A table of elastic constant C13 and minimum direct gap for crystals of two elements

The table gives calculated elastic constant C13 and minimum direct gap for 14 crystals of two elements. The calculations were done in SIESTA 5.4.2 at the LDA level.

| crystal | C13 (GPa) | minimum direct gap (eV) |
|---|---|---|
| MgI2 (R-3m) | 10 | 3.478 |
| MgTe (wurtzite) | 28 | 2.494 |
| AlN (wurtzite) | 108 | 4.642 |
| NaN3 (R-3m) | 31 | 4.090 |
| InSe (R3m) | 23 | 0.159 |
| CdTe (zinc blende) | 44 | 0.707 |
| MgBr2 (R-3m) | 11 | 4.317 |
| SiS2 (I-42d) | 40 | 2.413 |
| TiO2 (I4_1/amd) | 159 | 2.416 |
| HfO2 (rutile) | 172 | 3.844 |
| WO3 (P4/nmm) | 126 | 0.394 |
| Si3N4 (P6_3/m) | 111 | 4.313 |
| InTe (P6_3/mmc) | 15 | 0.241 |
| WS2 (R3m) | 20 | 2.008 |

The minimum direct gap and the elastic constant C13 do not seem to be connected in any clear way here. For the 3 crystals in the table that contain oxygen, the mean elastic constant C13 comes to 152 GPa. For all the others it is 40 GPa. If we only looked at the minimum direct gap, MgBr2 and Si3N4 would seem alike (4.317 eV and 4.313 eV), but the elastic constant C13 separates them clearly (11 GPa against 111 GPa). HfO2 comes out with the highest elastic constant C13 in the table, 172 GPa, while MgI2 has the lowest, 10 GPa.